Calculated values of shear modulus and elastic constant C13 for 8 crystals of two elements follow. Method: PET-OMAD-S, program: UPET.

| crystal | structure | shear modulus (GPa) | C13 (GPa) |
|---|---|---|---|
| VRh8 | I4/mmm | 165.43 | 194 |
| TaB2 | P6/mmm | 182.02 | 190 |
| Ru3O | P-31c | 125.17 | 157 |
| NbNi3 | I4/mmm | 98.61 | 156 |
| NbAl | I4_1/amd | 56.47 | 71 |
| Al7In | P4/mmm | 23.73 | 61 |
| Bi4Sb | I4/mmm | 10.71 | 56 |
| LaZn5 | P6/mmm | 38.69 | 55 |

Crystals with a higher shear modulus mostly have a higher elastic constant C13 as well. The trend breaks for TaB2 and VRh8. Although the shear modulus of TaB2 is higher, at 182.02 GPa against 165.43 GPa, its elastic constant C13 of 190 GPa is lower than the 194 GPa of VRh8. The shear modulus is highest for TaB2 at 182.02 GPa and lowest for Bi4Sb at 10.71 GPa.